Films with (110) faces compared by work function, density of states near the Fermi level and mean nearest-neighbour distance

The following 8 films with (110) faces were calculated with PBEsol, using VASP 6.6.1. For each crystal the table shows the work function, density of states near the Fermi level and mean nearest-neighbour distance.

```
crystal       crystal structure                    film  work function (eV)  DOS within 0.2 eV of the Fermi level (states/eV per atom)  mean nearest-neighbour distance (Å)
HfAlCo2(110)                  –  9 Å, Al at the surface               4.643                                                      0.797                                2.516
LaIrP(110)               I4_1md                   4.4 Å               2.946                                                      0.569                                2.447
MnPtSb(110)        half-Heusler                   4.3 Å               4.490                                                      0.705                                2.539
PdSn4(110)                 Ccce                  11.2 Å               4.149                                                      0.411                                2.707
ZrAlC2(110)              P4/mmm                   4.6 Å               4.215                                                      0.387                                2.153
NiAg(110)             CsCl type                   8.5 Å               4.790                                                      1.386                                2.564
Fe(110)                     bcc                   7.9 Å               4.925                                                      1.222                                2.397
InNi(110)             CsCl type                   6.6 Å               4.519                                                      0.645                                2.630
```

The density of states near the Fermi level and the mean nearest-neighbour distance do not appear to be related in any clear way for these crystals.